Calculated maximum gap near the Fermi level and maximum atomic spin moment of point defects in crystals that contain fluorine

6 point defects in crystals that contain fluorine listed. Their maximum gap near the Fermi level and maximum atomic spin moment were calculated with revPBE, run in SIESTA. Geometry came from an earlier relaxation with PBE, not with the method used here.

```
crystal,crystal structure,defect,max. gap near the Fermi level (eV),max. spin moment of an atom (μB)
CaMnF4,I4/mcm,"Ba-doped, cell of 24 atoms",2.6,4.7
MnZnF4,Cmmm,"F vacancy (next to 2 Mn and 1 Zn), cell of 23 atoms",1.0,4.6
KAuF4,I4/mcm,"O-doped, cell of 24 atoms",0.7,0.8
BaIF,P4/nmm,"Te-doped, cell of 24 atoms",3.6,0.7
KBe2BO3F2,R32,"Ge-doped, cell of 36 atoms",3.8,0.5
CaSnF6,R-3,"Ga-doped, cell of 32 atoms",5.1,0.2
```

- As maximum gap near the Fermi level goes up, maximum atomic spin moment mostly goes down. A few rows do not fit.
- Compare Ba-doped CaMnF4 and O-doped KAuF4. Ba-doped CaMnF4 has the larger maximum gap near the Fermi level, 2.6 eV against 0.7 eV. But its maximum atomic spin moment is larger, 4.7 μB against 0.8 μB.
- Largest value of maximum gap near the Fermi level is for Ga-doped CaSnF6 (5.1 eV). Smallest is for O-doped KAuF4 (0.7 eV).